Computed defect formation energy, maximum atomic spin moment and outward shift of the neighbours for point defects in crystals that contain boron

Calculated values of the defect formation energy, maximum atomic spin moment and outward shift of the neighbours are reported for 10 point defects in crystals that contain boron. GPAW was used throughout, with PBEsol as the method.

```
crystal	crystal structure	defect	defect formation energy (eV)	max. spin moment of an atom (μB)	mean outward shift of neighbours (Å)
GaBSbAs	R3m	Sb vacancy, cell of 27 atoms	3.9	0.04	0.1
K3Na3B2S6	P-1	B-on-S antisite (site 1 of 3), cell of 28 atoms	5.6	0.07	0.2
MgTiB2O6	R-3	Mg-on-Ti antisite, cell of 40 atoms	5.9	0.12	0.1
NaBH4	P4_2/nmc	H vacancy, cell of 23 atoms	2.0	0.13	0.1
BAs	–	As vacancy, sheet, cell of 31 atoms	6.7	0.16	-0.3
B6P	R-3m	P vacancy, cell of 27 atoms	6.6	0.22	0.0
CeB6	Pm-3m	Ce vacancy, cell of 27 atoms	1.2	0.57	0.0
CrB2	P6/mmm	B vacancy, cell of 23 atoms	0.1	0.63	-0.1
Fe2B	I4/mcm	B-on-Fe antisite, cell of 24 atoms	2.9	1.78	0.0
MnB2	P6/mmm	B vacancy, cell of 23 atoms	0.6	2.03	-0.1
```

Among the crystals considered, the B vacancy in MnB2 has the largest maximum atomic spin moment, at 2.03 μB, while the smallest maximum atomic spin moment, 0.04 μB, is obtained for the Sb vacancy in GaBSbAs. A larger outward shift of the neighbours is generally accompanied by a smaller maximum atomic spin moment, although the trend is not strict. A deviation is observed for the B-on-Fe antisite in Fe2B compared with the As vacancy in BAs. Its outward shift of the neighbours is larger (0.0 Å against -0.3 Å), but its maximum atomic spin moment (1.78 μB) is larger than that of the As vacancy in BAs (0.16 μB). The energies reported for the defects, which are all neutral, correspond to the exchange of atoms with the pure elements.